### Computed values of longitudinal speed of sound and elastic constant C11 for crystals that contain antimony

For 11 crystals that contain antimony, the longitudinal speed of sound and elastic constant C11 were computed at the PBEsol level with GPAW 26.7.0. The results are collected in the table.

| crystal | structure | longitudinal speed of sound (km/s) | C11 (GPa) |
|---|---|---|---|
| NaSrSb | P-62m | 3.88 | 57 |
| NaLi5Sb2 | P3m1 | 4.32 | 67 |
| In4Sb3P | P-43m | 3.76 | 69 |
| AlIn3Sb4 | P3m1 | 3.65 | 76 |
| Al3GaSb4 | P-43m | 4.53 | 80 |
| GaInSb2 | P3m1 | 3.73 | 80 |
| AlSb | Pa-3 | 4.48 | 89 |
| Al3SbAsP | P3m1 | 5.73 | 123 |
| ScPdSb | half-Heusler | 4.97 | 165 |
| NiSb | NiAs type | 4.80 | 197 |
| GaB2SbAs2 | I-4m2 | 5.90 | 204 |

Where the longitudinal speed of sound is higher, the elastic constant C11 is, as a rule, higher too. Against this trend, the elastic constant C11 of NaSrSb (57 GPa) is lower than that of AlIn3Sb4 (76 GPa), even though the longitudinal speed of sound of NaSrSb (3.88 km/s) is higher than that of AlIn3Sb4 (3.65 km/s). A further exception is given by NaLi5Sb2 and GaInSb2. The longitudinal speed of sound of NaLi5Sb2 (4.32 km/s) is higher than that of GaInSb2 (3.73 km/s), yet the elastic constant C11 of NaLi5Sb2 (67 GPa) is lower than that of GaInSb2 (80 GPa).